# Crystals of three elements compared by volume per atom and maximum atomic spin moment

Below are the volume per atom and maximum atomic spin moment of 10 crystals of three elements. The values are results of PBE+U calculations carried out with VASP 6.6.1.

| crystal | volume per atom (Å³) | max. spin moment of an atom (μB) |
|---|---|---|
| Ni2MoO6 (P4_2/mnm) | 10.54 | 1.47 |
| ZnNi6O8 (P-1) | 13.11 | 1.73 |
| NiCu2F5 (C2/c) | 12.08 | 1.84 |
| RbCrF4 (P4/mbm) | 16.01 | 2.90 |
| LuCo2F8 (I-42m) | 11.81 | 3.06 |
| SrMn2O4 (Pnma) | 11.90 | 4.02 |
| ZrFe2O5 (Cmcm) | 12.76 | 4.30 |
| CsMnF3 (cubic perovskite) | 17.02 | 4.69 |
| EuIn4Cu (Cmcm) | 24.68 | 6.74 |
| Eu4CoSn (F-43m) | 31.84 | 6.86 |

Of all crystals in the table, Eu4CoSn has the largest maximum atomic spin moment, at 6.86 μB. Ni2MoO6 has the smallest, at 1.47 μB. Crystals with a larger maximum atomic spin moment mostly also have a larger volume per atom. LuCo2F8 has a larger maximum atomic spin moment than ZnNi6O8 (3.06 μB against 1.73 μB), but its volume per atom is smaller (11.81 Å³ against 13.11 Å³). SrMn2O4 and RbCrF4 form another exception. Although SrMn2O4 has a larger maximum atomic spin moment than RbCrF4 (4.02 μB and 2.90 μB), the volume per atom of SrMn2O4 (11.90 Å³) is smaller than that of RbCrF4 (16.01 Å³). Of the crystals in the table, 3 contain nickel. Their mean maximum atomic spin moment is 1.68 μB, while that of the others is 4.65 μB.